On the band gap, lattice parameter c and volume per atom of crystals of space group Pmn2_1 that contain phosphorus

The 6 crystals of space group Pmn2_1 that contain phosphorus in the following table are characterised by their band gap, lattice parameter c and volume per atom, each value being the result of a calculation with PBE+D3(BJ) in GPAW.

```
crystal   band gap (eV)  c (Å)  volume per atom (Å³)
Al2AsP            1.344   5.56                 21.51
Ga2AsP            0.980   5.58                 21.86
AlInP2            1.379   5.65                 22.66
GaInP2            1.006   5.68                 22.92
ZrPbPBr           0.000   6.11                 24.59
Bi2PICl2          0.960   8.21                 30.74
```

Indeed, if the crystals are sorted by lattice parameter c, they stand in exactly the same order as when sorted by volume per atom, without a single exception. Of the crystals listed, Bi2PICl2 has the largest lattice parameter c, 8.21 Å, and Al2AsP the smallest, at 5.56 Å.

Measured band gaps are usually larger than those calculated with PBE+D3(BJ).